Crystals of two elements compared by elastic constant C33, elastic constant C13 and shear modulus

Below are 8 crystals of two elements with their elastic constant C33, elastic constant C13 and shear modulus. The values come from MACE-MPA-0 calculations in MACE 0.3.16.

```
crystal	C33 (GPa)	C13 (GPa)	shear modulus (GPa)
Al4Sn (I4/mmm)	72.3	48	12
LuAl5 (P6/mmm)	132.7	51	24
La2As (I4/mmm)	92.2	38	32
MoSn2 (I4/mmm)	143.7	76	42
Nb5C6 (P6_3/mcm)	402.1	186	112
VIr (P4/mmm)	412.9	193	117
GeO2 (rutile)	474.8	146	130
TaAs (I4_1md)	276.5	122	130
```

Crystals with a higher shear modulus mostly have a higher elastic constant C33 as well. The tendency does not hold for TaAs and VIr. Although TaAs has the higher shear modulus of the two (130 GPa, 117 GPa), its elastic constant C33 of 276.5 GPa is lower than the 412.9 GPa of VIr.